Ran 7 point defects in crystals that contain phosphorus in the unnamed code with r2SCAN. The table lists the resulting substitution energy and maximum gap near the Fermi level.

\begin{tabular}{lrrrr}
\hline
crystal & crystal structure & defect & substitution energy (eV) & max. gap near the Fermi level (eV) \\
\hline
MgSiP2 & I-42d & S-doped, cell of 40 atoms & 0.378 & 1.6 \\
CdSiP2 & I-42d & Ga-doped, cell of 32 atoms & 0.718 & 1.6 \\
GaP & zinc blende & Bi-doped, cell of 32 atoms & 1.802 & 1.5 \\
AlGaInP3 & P3m1 & Hg-doped, cell of 24 atoms & 2.521 & 1.3 \\
Ga2InP3 & Cm & As-doped, −3.6\% biaxial strain in the (11-20) plane, cell of 24 atoms & 0.133 & 1.1 \\
AlIn5AsP5 & P3m1 & Cd-doped, cell of 48 atoms & 1.565 & 1.0 \\
CaP & P-62m & Sb-doped, cell of 72 atoms & 0.806 & 0.6 \\
\hline
\end{tabular}

Largest value of substitution energy is for Hg-doped AlGaInP3 (2.521 eV). Smallest is for As-doped Ga2InP3 (0.133 eV). Checked substitution energy against maximum gap near the Fermi level. No clear relation in this set.